Listed below are 20 point defects in crystals that contain nitrogen together with their density of states near the Fermi level, change in volume per atom and distance to the site's neighbours. These values were obtained from calculations with PBEsol performed in VASP.

| crystal | crystal structure | defect | DOS within 0.4 eV of the Fermi level (states/eV per atom) | change in volume (%) | mean distance to neighbours (Å) |
|---|---|---|---|---|---|
| KN3 | I4/mcm | 16.7% O | 1.368 | 5.8 | 2.233 |
| Ti2Mo2CN | I-4m2 | B-doped, cell of 30 atoms | 0.656 | 1.2 | 2.143 |
| Zr2N | rutile | 6.25% Nb | 0.495 | -1.1 | 2.193 |
| TaNbCN | P3m1 | 11.1% Se | 0.476 | 3.5 | 2.429 |
| Ti8Al4CN3 | P-3m1 | 8.33% Ga | 0.436 | -0.2 | 2.902 |
| Hf2Nb2PC2N | I4/mmm | F-doped, cell of 32 atoms | 0.425 | 1.5 | 2.502 |
| WMoN2 | P3m1 | 4.17% S | 0.407 | 1.8 | 2.314 |
| TiN | I4/mmm | C-doped, −0.75% biaxial strain in the (001) plane, cell of 32 atoms | 0.395 | 0.2 | 2.081 |
| Zr3CN2 | P-6m2 | 16.7% Mo | 0.348 | -3.0 | 2.196 |
| Ti2CN | R-3m | 25% P | 0.342 | 7.3 | 2.285 |
| ZrHf4N5 | I4/m | 6.67% Cl | 0.326 | 3.1 | 2.489 |
| TaWMoN3 | P3m1 | Na-doped, cell of 24 atoms | 0.323 | -0.2 | 2.288 |
| ZrN | rock salt | 6.25% B | 0.316 | 1.2 | 2.296 |
| ZrNbCN | P3m1 | 25% O | 0.307 | 0.2 | 2.304 |
| Hf4CN3 | Pm-3m | Ti-doped, cell of 32 atoms | 0.288 | -0.8 | 2.245 |
| HfTiCN | P4mm | 12.5% Zr | 0.257 | 0.3 | 2.245 |
| NbN | WC type | 12.5% Sn, +0.75% biaxial strain in the (0001) plane | 0.185 | 1.8 | 2.363 |
| TaNb2N3 | P-6m2 | P-doped, cell of 24 atoms | 0.126 | 3.9 | 2.336 |
| In3As2N | P3m1 | S-doped, cell of 24 atoms | 0.122 | 4.8 | 2.730 |
| ScN | rock salt | 3.7% Hf | 0.060 | 0.0 | 2.203 |

For these crystals, the density of states near the Fermi level was not a useful guide to the distance to the site's neighbours, as the two showed no clear relation. The density of states near the Fermi level ranged from 0.060 states/eV per atom for ScN with 3.7% Hf to 1.368 states/eV per atom for KN3 with 16.7% O.